Below we give the minimum direct gaps for 6 crystals of space group Pnma, as calculated with PBE in CP2K. The crystal structures come from a prior relaxation with r2SCAN. The mean atomic mass does not come from the calculations but follows directly from the formula.

| crystal | minimum direct gap (eV) | mean atomic mass (u) |
|---|---|---|
| Mg2SiO4 | 4.9 | 20.10 |
| SrHfO3 | 4.4 | 62.82 |
| NaZnF3 | 3.9 | 29.07 |
| HfO2 | 3.5 | 70.16 |
| Cs2Se | 2.0 | 114.93 |
| CsI3 | 1.9 | 128.40 |

- Mg2SiO4 has the largest minimum direct gap in the table (4.9 eV), and CsI3 has the smallest minimum direct gap (1.9 eV).
- The mean atomic mass and the minimum direct gap run in opposite directions: where the mean atomic mass is higher, the minimum direct gap is usually smaller.
- Compared with NaZnF3, SrHfO3 has a higher mean atomic mass (62.82 u against 29.07 u), yet a larger minimum direct gap (4.4 eV against 3.9 eV), contrary to the trend.
- The 3 crystals that contain oxygen have a mean minimum direct gap of 4.3 eV, and the remaining ones a mean minimum direct gap of 2.6 eV.